Films that contain ruthenium: density of states near the Fermi level and work function

For 6 films that contain ruthenium, the density of states near the Fermi level and work function were calculated in SIESTA with BLYP. The results are tabulated here. The structures used here were first relaxed with PBE.

| crystal | crystal structure | film | DOS within 0.2 eV of the Fermi level (states/eV per atom) | work function (eV) |
|---|---|---|---|---|
| GaRu3(0001) | P6_3/mmc | 6.5 Å | 1.27 | 4.27 |
| Zr3Ru2WSi3(010) | Amm2 | 5.9 Å | 0.94 | 3.22 |
| Ni2PtRu(100) | – | 9 Å, Ru at the surface | 1.70 | 4.56 |
| NiRu(101) | P4/mmm | 8.5 Å | 1.49 | 4.52 |
| FeCo2Ni2Ru(001) | – | 12 Å, Ru at the surface | 1.28 | 4.70 |
| PtRu2(010) | Immm | 9.6 Å | 1.28 | 4.51 |

Ni2PtRu(100) has the highest density of states near the Fermi level in the table (1.70 states/eV per atom), and Zr3Ru2WSi3(010) has the lowest density of states near the Fermi level (0.94 states/eV per atom). In most cases, the work function is larger where the density of states near the Fermi level is higher. NiRu(101) has a higher density of states near the Fermi level than FeCo2Ni2Ru(001) (1.49 states/eV per atom against 1.28 states/eV per atom). Its work function is nevertheless smaller: 4.52 eV against 4.70 eV. Of the listed crystals, 3 contain nickel. Their mean density of states near the Fermi level is 1.49 states/eV per atom, against 1.16 states/eV per atom for the remainder.